This table collects calculated change in volume per atom, substitution energy and distance to the site's neighbours for 6 point defects in crystals that contain fluorine, obtained with PET-OMat-S in UPET.

| crystal | crystal structure | defect | change in volume (%) | substitution energy (eV) | mean distance to neighbours (Å) |
|---|---|---|---|---|---|
| CdSnF6 | R-3 | Al-doped, cell of 32 atoms | −2.001 | −1.2 | 1.837 |
| K2NaAlF6 | Fm-3m | Sc-doped, cell of 40 atoms | 3.718 | −1.1 | 2.012 |
| NaInF4 | R-3m | Cd-doped, cell of 24 atoms | 0.386 | 3.8 | 2.322 |
| Ti3C2F | P-4m2 | P-doped, cell of 24 atoms | 3.862 | −0.4 | 2.387 |
| SrF2 | fluorite | Ag-doped, cell of 24 atoms | −1.416 | 8.9 | 2.486 |
| TlPF6 | R-3m | Cd-doped, −1% biaxial strain in the (0001) plane, cell of 32 atoms | −1.885 | 2.1 | 3.074 |

- Crystals with a larger distance to the site's neighbours mostly have a higher substitution energy as well, though not without exception.
- P-doped Ti3C2F has a larger distance to the site's neighbours than Cd-doped NaInF4 (2.387 Å against 2.322 Å), yet its substitution energy is lower: −0.4 eV against 3.8 eV.
- The distance to the site's neighbours ranges from 1.837 Å for Al-doped CdSnF6 to 3.074 Å for Cd-doped TlPF6.